I calculated the formation energy and volume per atom of 13 crystals of three elements with r2SCAN+D3(BJ), using the unnamed plane-wave code, and the table lists the results.

| crystal | formation energy (eV/atom) | volume per atom (Å³) |
|---|---|---|
| W2MoSi6 (C222) | −0.3764 | 13.14 |
| H8SeC13 (P2/c) | 0.0100 | 10.63 |
| ZnSnAs2 (I-42d) | −0.2481 | 24.88 |
| Sn3TeSe8 (R-3m) | −0.3206 | 26.94 |
| CaGaO (P4/nmm) | −1.9275 | 15.81 |
| Ag4BrCl3 (P-43m) | −0.5580 | 27.10 |
| Cd3Sn5O8 (P4mm) | −1.1087 | 17.36 |
| Li2ClF (P4/mmm) | −2.4806 | 12.53 |
| Pt3Te5Se (R3) | −0.4215 | 24.18 |
| InCuSe2 (I-42d) | −0.5345 | 24.16 |
| ZnCd3Te4 (P-43m) | −0.5197 | 32.87 |
| Ga2SeS (P-6m2) | −0.7481 | 23.03 |
| Zn3Sn5O8 (P4mm) | −1.3091 | 16.65 |

In this table the volume per atom and the formation energy show no clear relation. Averaged over the 3 crystals that contain oxygen, the formation energy comes to −1.4484 eV/atom, against −0.6198 eV/atom for the rest. Of the crystals listed, H8SeC13 has the highest formation energy, 0.0100 eV/atom, and Li2ClF the lowest, −2.4806 eV/atom.